## Volume per atom and bulk modulus of crystals that contain tantalum

The following table gives calculated volume per atom and bulk modulus for 11 crystals that contain tantalum. The calculations used PBEsol and were carried out with the unnamed plane-wave code.

| crystal | structure | volume per atom (Å³) | bulk modulus (GPa) |
|---|---|---|---|
| TaAlN | P4/nmm | 12.993 | 156 |
| TaNbAsP | Imm2 | 16.296 | 196 |
| TaNiSi | half-Heusler | 14.718 | 203 |
| Ta4Se3SN4 | I4mm | 13.384 | 204 |
| TaNbGa2O8 | P2 | 10.600 | 208 |
| Ta3Si | Pm-3n | 16.312 | 211 |
| Ta2Ni | I4/mcm | 15.213 | 234 |
| TaVIr | Pnma | 15.366 | 249 |
| TaNbRu3W | P4mm | 15.253 | 259 |
| TaNbO4 | Cmmm | 11.669 | 260 |
| TaVW2 | P4/mmm | 15.419 | 261 |

In this table, the bulk modulus and the volume per atom show no clear relation.